This table gives calculated values, not measured ones: the density of states near the Fermi level and work function of 16 films with (11-20) faces, obtained with PBE in CP2K 2026.2. All calculations use structures relaxed beforehand with LDA.

| crystal | crystal structure | film | DOS within 0.2 eV of the Fermi level (states/eV per atom) | work function (eV) |
|---|---|---|---|---|
| Au2PtIr(11-20) | P-6m2 | 6.9 Å | 0.962 | 5.06 |
| La2NiSi3(11-20) | P-6m2 | 4.0 Å | 0.773 | 3.78 |
| HfTaN2(11-20) | P-6m2 | 4.5 Å | 0.697 | 3.91 |
| AuSn(11-20) | NiAs type | 6.5 Å | 0.684 | 4.42 |
| TiTaNbC3(11-20) | P3m1 | 4.6 Å | 0.578 | 3.94 |
| RuWN2(11-20) | P3m1 | 8.5 Å | 0.519 | 4.56 |
| NiSnSb2(11-20) | R3m | 8.3 Å | 0.507 | 4.46 |
| YTaC2(11-20) | R-3m | 4.9 Å | 0.497 | 3.50 |
| TaNbC2(11-20) | R-3m | 7.8 Å | 0.465 | 4.00 |
| NbW2CN2(11-20) | P-6m2 | 7.2 Å | 0.461 | 4.58 |
| NbAlN2(11-20) | R-3m | 5.7 Å | 0.442 | 3.89 |
| WMo2C3(11-20) | P-6m2 | 8.6 Å | 0.401 | 4.24 |
| ZnCu3(11-20) | R-3m | 5.1 Å | 0.382 | 4.33 |
| Ti2CN(11-20) | R-3m | 7.5 Å | 0.364 | 3.45 |
| Al6NiRu(11-20) | P-6m2 | 8.4 Å | 0.337 | 4.62 |
| BaSi2(11-20) | – | 10 Å, Ba at the surface | 0.304 | 3.13 |

Sorting by density of states near the Fermi level leaves the work function without a recognizable pattern.